### Minimum optical phonon frequency, Young's modulus and lattice parameter c results for crystals of space group P-31m

This record gives calculated minimum optical phonon frequency, Young's modulus and lattice parameter c for 6 crystals of space group P-31m. The calculations were run in VASP with PBE+D3(BJ).

| crystal | min. optical phonon at Γ (cm⁻¹) | Young's modulus (GPa) | c (Å) |
|---|---|---|---|
| Pt2SnS6 | 82.17 | 59 | 5.45 |
| ZrHf2Se6 | 57.72 | 65 | 6.07 |
| ScI3 | 51.86 | 22 | 6.77 |
| AsI3 | 42.85 | 18 | 6.79 |
| SbI3 | 37.10 | 16 | 6.89 |
| BiI3 | 34.02 | 15 | 6.93 |

Sorted by minimum optical phonon frequency, the crystals fell in exactly the reverse order of that by lattice parameter c, without exception. In the series AsI3 42.85 cm⁻¹, SbI3 37.10 cm⁻¹, BiI3 34.02 cm⁻¹, where one element moved down a group, the minimum optical phonon frequency fell at each step. The minimum optical phonon frequency was highest for Pt2SnS6 (82.17 cm⁻¹) and lowest for BiI3 (34.02 cm⁻¹).